## Crystals that contain tantalum: formation energy and volume per atom

Using MACE at the MACE-MPA-0 level, we calculated the formation energy and volume per atom of 16 crystals that contain tantalum. The values are listed below.

<table>
<tr><th>crystal</th><th>structure</th><th>formation energy (eV/atom)</th><th>volume per atom (Å³)</th></tr>
<tr><td>Ba2TaBiO6</td><td>Pmm2</td><td>-2.609</td><td>18.485</td></tr>
<tr><td>TaNb7P8</td><td>P2/m</td><td>-0.608</td><td>16.328</td></tr>
<tr><td>Ti2TaAl3</td><td>Pmmm</td><td>-0.360</td><td>16.278</td></tr>
<tr><td>HfTa3Se3O5</td><td>Pmm2</td><td>-2.046</td><td>16.139</td></tr>
<tr><td>TaNbP2</td><td>Pmm2</td><td>-0.924</td><td>15.500</td></tr>
<tr><td>Ta4Al11Ru</td><td>C222</td><td>-0.337</td><td>15.416</td></tr>
<tr><td>HfTa2Si6</td><td>C222</td><td>-0.455</td><td>14.959</td></tr>
<tr><td>TaWSi4</td><td>P4/nmm</td><td>-0.373</td><td>13.962</td></tr>
<tr><td>TaInGe2O6</td><td>Fm-3m</td><td>-1.589</td><td>13.647</td></tr>
<tr><td>TaAlFe2</td><td>Heusler</td><td>-0.419</td><td>12.926</td></tr>
<tr><td>Li2TaNbO6</td><td>P4/mmm</td><td>-2.599</td><td>12.593</td></tr>
<tr><td>TaCo3</td><td>I4/mmm</td><td>-0.134</td><td>12.329</td></tr>
<tr><td>Sc2TaNbO8</td><td>Cmmm</td><td>-3.234</td><td>12.234</td></tr>
<tr><td>TiTaO4</td><td>Cmmm</td><td>-3.021</td><td>11.425</td></tr>
<tr><td>Ta2RuCN2</td><td>Cm</td><td>-0.439</td><td>11.375</td></tr>
<tr><td>Ta2CrCN2</td><td>Imm2</td><td>-0.716</td><td>10.093</td></tr>
</table>

No clear trend links the formation energy to the volume per atom in these results. Compare Ba2TaBiO6 and Li2TaNbO6. Their formation energies are close, -2.609 eV/atom and -2.599 eV/atom, yet their volumes per atom are not: 18.485 Å³ for Ba2TaBiO6 against 12.593 Å³ for Li2TaNbO6. The volume per atom ranges from 10.093 Å³ for Ta2CrCN2 to 18.485 Å³ for Ba2TaBiO6.

Calculations of this kind do not tell us whether all of these crystals can actually be made, and some of them exist only on paper.